This record gives calculated work function and density of states near the Fermi level for 7 films with (0001) faces. The calculations were run in GPAW 26.7.0 with MS2. The geometries used were taken from prior relaxations with PBEsol.

| crystal | crystal structure | film | work function (eV) | DOS within 0.2 eV of the Fermi level (states/eV per atom) |
|---|---|---|---|---|
| SnPb(0001) | – | 12 Å, Sn at the surface | 4.2 | 0.5 |
| Ag(0001) | P6_3/mmc | 7.1 Å | 4.5 | 0.3 |
| Ti(0001) | hcp | 4.6 Å | 4.4 | 1.9 |
| RhIr(0001) | – | 9 Å, Ir at the surface | 5.7 | 1.5 |
| ZrCu2P2(0001) | P-3m1 | 18.3 Å | 4.6 | 0.2 |
| Rh(0001) | – | 11 Å, Rh at the surface | 5.3 | 1.6 |
| Ru(0001) | hcp | 4.2 Å | 5.1 | 1.3 |

No clear relation between the density of states near the Fermi level and the work function was found in this table. The density of states near the Fermi level ranged from 0.2 states/eV per atom for ZrCu2P2(0001) to 1.9 states/eV per atom for Ti(0001).